**Computed transverse speed of sound, shear modulus, Poisson's ratio and longitudinal speed of sound for crystals of space group R3m that contain tin**

Each row of the table is one of 13 crystals of space group R3m that contain tin, and the columns give the transverse speed of sound, shear modulus, Poisson's ratio and longitudinal speed of sound. These values were obtained by calculation with PET-OMat-S in UPET.

| crystal | transverse speed of sound (km/s) | shear modulus (GPa) | Poisson's ratio | longitudinal speed of sound (km/s) |
|---|---|---|---|---|
| CdSnSb2 | 1.362 | 10 | 0.368 | 2.98 |
| Mg4SnTeSe4 | 2.656 | 33 | 0.244 | 4.57 |
| GeSnTeS | 1.794 | 17 | 0.259 | 3.15 |
| Cs3RbAu7Sn2 | 1.162 | 11 | 0.345 | 2.39 |
| Si9Sn | 4.274 | 52 | 0.225 | 7.17 |
| Sn4Te3S5 | 1.806 | 16 | 0.292 | 3.33 |
| GeSnSeS | 2.027 | 21 | 0.245 | 3.49 |
| AgPd3Sn | 1.103 | 12 | 0.440 | 3.38 |
| CdSnTeS | 1.303 | 8 | 0.337 | 2.63 |
| Si6SnC | 3.959 | 51 | 0.261 | 6.97 |
| NiSnAs2 | 1.599 | 15 | 0.395 | 3.84 |
| SiSn2Pb | 1.875 | 20 | 0.269 | 3.34 |
| SiGe4SnN8 | 4.972 | 154 | 0.204 | 8.16 |

In this table, transverse speed of sound and Poisson's ratio tend to pull against each other, with a higher transverse speed of sound in most cases pairing with a lower Poisson's ratio. Si6SnC and GeSnSeS run against this tendency. Si6SnC has the higher transverse speed of sound of the two (3.959 km/s and 2.027 km/s), while its Poisson's ratio is higher (0.261 and 0.245). A mean Poisson's ratio of 0.240 for the 4 crystals that contain silicon stands against 0.325 for all the others.